Using VASP with BEEF-vdW, I calculated the density of states near the Fermi level and maximum atomic spin moment of 7 point defects in crystals that contain nickel, as listed below. The crystal structures had been relaxed with r2SCAN before these calculations.

| crystal | crystal structure | defect | DOS within 0.4 eV of the Fermi level (states/eV per atom) | max. spin moment of an atom (μB) |
|---|---|---|---|---|
| Ni8Ge | I4/mmm | H interstitial, cell of 28 atoms | 1.31 | 0.369 |
| Ni3Pt | Cu3Au type | Au-doped, cell of 32 atoms | 1.46 | 0.675 |
| FeNiPt2 | P4/mmm | Co-doped, cell of 32 atoms | 0.96 | 3.149 |
| FeNi3 | Cu3Au type | Mn-doped, cell of 32 atoms | 0.89 | 3.094 |
| Al6Co3NiRu2 | Pmmm | Al-on-Co antisite (site 1 of 2), cell of 24 atoms | 0.41 | 0.415 |
| MnNi3 | Cu3Au type | Pt-doped, cell of 32 atoms | 1.05 | 3.335 |
| CoNi9Pd2 | P4/mmm | Pd vacancy, cell of 47 atoms | 1.41 | 1.839 |

I could not see any clear link between the density of states near the Fermi level and the maximum atomic spin moment in these results. The density of states near the Fermi level ranged from 0.41 states/eV per atom for the Al-on-Co antisite in Al6Co3NiRu2 up to 1.46 states/eV per atom for Au-doped Ni3Pt.